### Density, maximum zone-centre phonon frequency without LO shift, minimum optical phonon frequency and volume per atom of crystals of space group C2/m

Let's look at 7 crystals of space group C2/m. We use UPET with PET-MAD-S 1.6 to calculate their density, maximum zone-centre phonon frequency without LO shift, minimum optical phonon frequency and volume per atom, and the table sums them up.

| crystal | density (g/cm³) | max. phonon at Γ, no LO shift (cm⁻¹) | min. optical phonon at Γ (cm⁻¹) | volume per atom (Å³) |
|---|---|---|---|---|
| YScGaN3 | 5.65 | 743 | -168.1 | 12.0 |
| TiWSi4 | 7.01 | 389 | 204.6 | 13.6 |
| W3Mo4 | 13.97 | 217 | 133.6 | 15.9 |
| NaMgGa8 | 5.22 | 254 | 34.4 | 19.3 |
| Ti2WSnS8 | 4.42 | 388 | 56.1 | 20.5 |
| Si | 2.22 | 534 | 124.4 | 21.0 |
| Cd5HgTe6 | 7.15 | 180 | -63.0 | 29.6 |

If we scan the minimum optical phonon frequency column, TiWSi4 comes out on top and YScGaN3 ends up at the bottom. Knowing the density of a crystal here tells us little about its minimum optical phonon frequency.

The table lists the phonon frequencies, and a minus sign marks an imaginary one. Any imaginary frequency tells us this form of the structure is unstable.